Below are 9 films that contain zirconium with their surface energy and density of states near the Fermi level. I computed every value in GPAW at the PBE level.

```
crystal         crystal structure    film  surface energy (J/m²)  DOS within 0.2 eV of the Fermi level (states/eV per atom)
Zr3CN2(001)                I4/mmm  20.9 Å                    1.2                                                      0.261
Zr2Si3Ge(001)                C2/m   7.4 Å                    1.3                                                      0.366
ZrHfTiN3(010)                Imm2   6.7 Å                    1.3                                                      0.370
ZrGe(010)                    Pnma   7.9 Å                    1.5                                                      0.531
ZrTiN2(11-20)               P-6m2   6.2 Å                    2.3                                                      0.556
ZrTiGe2(11-20)              P-6m2   7.9 Å                    1.8                                                      0.658
ZrTiCoSi2(100)              I-4m2   7.6 Å                    1.8                                                      0.729
ZrHfN(010)                   Cmmm   7.7 Å                    2.1                                                      0.741
Zr2CoP(010)                P2_1/m   5.5 Å                    2.0                                                      1.027
```

Crystals with a higher surface energy mostly have a higher density of states near the Fermi level as well. Compare ZrTiN2(11-20) with ZrTiCoSi2(100). With 2.3 J/m² against 1.8 J/m², ZrTiN2(11-20) has a higher surface energy, yet its density of states near the Fermi level of 0.556 states/eV per atom is lower than the 0.729 states/eV per atom of ZrTiCoSi2(100). I find the highest surface energy for ZrTiN2(11-20) (2.3 J/m²) and the lowest surface energy for Zr3CN2(001) (1.2 J/m²).